Calculation of defect formation energy, density of states near the Fermi level and maximum shift of a host atom for point defects in crystals that contain silicon

Calculations were carried out with the unnamed plane-wave code at the PBE level for 9 point defects in crystals that contain silicon. The defect formation energy, density of states near the Fermi level and maximum shift of a host atom obtained are listed below.

<table>
<tr><th>crystal</th><th>crystal structure</th><th>defect</th><th>defect formation energy (eV)</th><th>DOS within 0.4 eV of the Fermi level (states/eV per atom)</th><th>max. shift of a host atom (Å)</th></tr>
<tr><td>VSi2</td><td>P6_422</td><td>V-on-Si antisite, cell of 27 atoms</td><td>2.548</td><td>0.5</td><td>0.065</td></tr>
<tr><td>W3MoSi8</td><td>Cmmm</td><td>W vacancy (site 1 of 2), cell of 35 atoms</td><td>3.149</td><td>0.1</td><td>0.083</td></tr>
<tr><td>LaMn2Si2</td><td>I4/mmm</td><td>Si-on-Mn antisite, cell of 25 atoms</td><td>0.564</td><td>0.7</td><td>0.113</td></tr>
<tr><td>Ni2SiGe</td><td>P2_1/m</td><td>Ni-on-Ge antisite, cell of 32 atoms</td><td>1.135</td><td>0.4</td><td>0.195</td></tr>
<tr><td>GdScSi2</td><td>Amm2</td><td>Si vacancy (site 2 of 2), cell of 27 atoms</td><td>2.328</td><td>0.7</td><td>0.235</td></tr>
<tr><td>Ni5Pt3Si8</td><td>Cm</td><td>Si-on-Ni antisite (site 2 of 4), cell of 32 atoms</td><td>2.475</td><td>0.3</td><td>0.273</td></tr>
<tr><td>ZrSi2</td><td>Cmcm</td><td>B interstitial, cell of 31 atoms</td><td>2.494</td><td>0.4</td><td>0.291</td></tr>
<tr><td>TaSi4C5</td><td>P3m1</td><td>Si interstitial, cell of 41 atoms</td><td>2.804</td><td>0.2</td><td>0.303</td></tr>
<tr><td>SnGeSiC</td><td>Pm</td><td>Si interstitial, cell of 25 atoms</td><td>3.682</td><td>0.2</td><td>0.505</td></tr>
</table>

The density of states near the Fermi level and the defect formation energy are found to change in opposite directions in most cases. A departure from this tendency is seen for the V-on-Si antisite in VSi2 and the Si-on-Ni antisite in Ni5Pt3Si8. Although the density of states near the Fermi level of the V-on-Si antisite in VSi2 (0.5 states/eV per atom) is higher than that of the Si-on-Ni antisite in Ni5Pt3Si8 (0.3 states/eV per atom), its defect formation energy is higher, at 2.548 eV against 2.475 eV. All defects are neutral. Their energies are given for atoms exchanged with the pure elements.